For each of 9 crystals that contain carbon, the table gives the mean nearest-neighbour distance and effective electron mass as calculated with PBEsol in VASP 6.6.1.

```
crystal     structure  mean nearest-neighbour distance (Å)  electron mass (mₑ)
CO2          P6_3/mmc                                 1.37                 0.8
TiCO4           F-43m                                 1.45                 2.5
Na2CO3           C2/m                                 1.67                 0.6
BPC2           P222_1                                 1.70                 0.4
Ge2B12C            Cm                                 1.71                 0.3
Ge3C5           P-43m                                 1.77                 0.4
Si8GeSnC10         Pm                                 1.90                 0.3
Si4GeSn3C8        R3m                                 1.94                 0.3
Ge4SnC           P2_1                                 2.18                 0.1
```

The mean nearest-neighbour distance is largest for Ge4SnC and smallest for CO2, at 2.18 Å and 1.37 Å respectively. The table shows a broad inverse relation between mean nearest-neighbour distance and effective electron mass: a larger mean nearest-neighbour distance usually accompanies a smaller effective electron mass. The trend does not hold for TiCO4 relative to CO2: mean nearest-neighbour distance 1.45 Å against 1.37 Å, effective electron mass 2.5 mₑ against 0.8 mₑ. The crystal with the larger mean nearest-neighbour distance thus has the larger effective electron mass.